Effective hole mass, formation energy and minimum direct gap calculated for crystals that contain tin

For 9 crystals that contain tin, we calculated the effective hole mass, formation energy and minimum direct gap with PBE, using VASP. The results are collected in the table below.

```
crystal	hole mass (mₑ)	formation energy (eV/atom)	minimum direct gap (eV)
Sn3Pb4Te7 (C2/m)	0.1	-0.357	0.4
CdSn4Te2S3 (R3m)	0.4	-0.341	0.7
SnSiO4 (Pmmm)	1.7	-1.886	1.4
Si2SnS6 (C2)	1.8	-0.443	1.6
CsSnI2Cl (Pmmm)	0.4	-1.167	1.8
ZrSiSn2O6 (Amm2)	0.5	-2.228	2.0
HfGe2SnO8 (I-4m2)	2.6	-2.055	2.1
ZnAl6SnN8 (Pm)	0.7	-1.010	2.2
Mg4GeSnO8 (P3m1)	5.0	-2.193	2.6
```

Crystals with a larger minimum direct gap tend to have a lower formation energy, although the trend is not strict. Compared with SnSiO4, ZnAl6SnN8 has a larger minimum direct gap (2.2 eV versus 1.4 eV) but a formation energy that is higher (-1.010 eV/atom versus -1.886 eV/atom), contrary to the general tendency. The formation energy ranges from -2.228 eV/atom for ZrSiSn2O6 to -0.341 eV/atom for CdSn4Te2S3.